Calculated density and volume per atom of crystals of space group R3 that contain silicon

We calculated the density and volume per atom of 9 crystals of space group R3 that contain silicon with PBE in SIESTA and list the results below. The column of mean atomic mass is fixed by the composition and does not depend on the calculations.

```json
[
  {"crystal": "NiIr3Si4", "mean atomic mass (u)": 93.5, "density (g/cm³)": 11.79, "volume per atom (Å³)": 13.17},
  {"crystal": "Ru4Si3Pb", "mean atomic mass (u)": 87.0, "density (g/cm³)": 9.61, "volume per atom (Å³)": 15.03},
  {"crystal": "Ru4Si3Sn", "mean atomic mass (u)": 75.9, "density (g/cm³)": 8.67, "volume per atom (Å³)": 14.54},
  {"crystal": "Co3IrSi4", "mean atomic mass (u)": 60.2, "density (g/cm³)": 8.54, "volume per atom (Å³)": 11.71},
  {"crystal": "Ru4Si3Ge", "mean atomic mass (u)": 70.1, "density (g/cm³)": 8.49, "volume per atom (Å³)": 13.71},
  {"crystal": "Ru4Si3C", "mean atomic mass (u)": 62.6, "density (g/cm³)": 8.13, "volume per atom (Å³)": 12.78},
  {"crystal": "NiRu3Si4", "mean atomic mass (u)": 59.3, "density (g/cm³)": 7.65, "volume per atom (Å³)": 12.87},
  {"crystal": "Co4Si3Ge", "mean atomic mass (u)": 49.1, "density (g/cm³)": 7.16, "volume per atom (Å³)": 11.38},
  {"crystal": "FeCo3Si4", "mean atomic mass (u)": 43.1, "density (g/cm³)": 6.50, "volume per atom (Å³)": 11.02}
]
```

Among these crystals, the volume per atom is largest for Ru4Si3Pb (15.03 Å³) and smallest for FeCo3Si4 (11.02 Å³). Ordered by volume per atom, the crystals fall roughly into the same order of mean atomic mass. Ru4Si3Sn is an exception: its volume per atom is larger than that of NiIr3Si4 (14.54 Å³ against 13.17 Å³), yet its mean atomic mass is lower (75.9 u against 93.5 u).